Below you'll find the transverse speed of sound and effective electron mass of 10 crystals of two elements. Everything was calculated in VASP 6.6.1 at the PBE level. The mean atomic mass is fixed by the formula alone and isn't an output of the calculations.

| crystal | structure | transverse speed of sound (km/s) | electron mass (mₑ) | mean atomic mass (u) |
|---|---|---|---|---|
| Li2O | antifluorite | 5.827 | 0.520 | 10 |
| SiO2 | Pna2_1 | 3.895 | 0.550 | 20 |
| TiO2 | I4_1/amd | 3.826 | 0.603 | 27 |
| SiO2 | C222_1 | 3.792 | 0.554 | 20 |
| ZnO | wurtzite | 2.748 | 0.133 | 41 |
| GeO2 | P4_12_12 | 2.545 | 0.472 | 35 |
| GeO2 | P3_121 | 2.543 | 0.422 | 35 |
| PbS | rock salt | 2.015 | 0.160 | 120 |
| BaCl2 | fluorite | 1.847 | 0.402 | 69 |
| InI | CsCl type | 1.071 | 0.302 | 121 |

Crystals with a higher mean atomic mass mostly have a lower transverse speed of sound. It doesn't hold for ZnO compared with GeO2 (P3_121). Its mean atomic mass is higher (41 u against 35 u), yet its transverse speed of sound, at 2.748 km/s, is higher than that of GeO2 (P3_121), at 2.543 km/s. Of the crystals listed, 7 contain oxygen. Their transverse speed of sound averages 3.597 km/s, against 1.644 km/s for the remaining ones.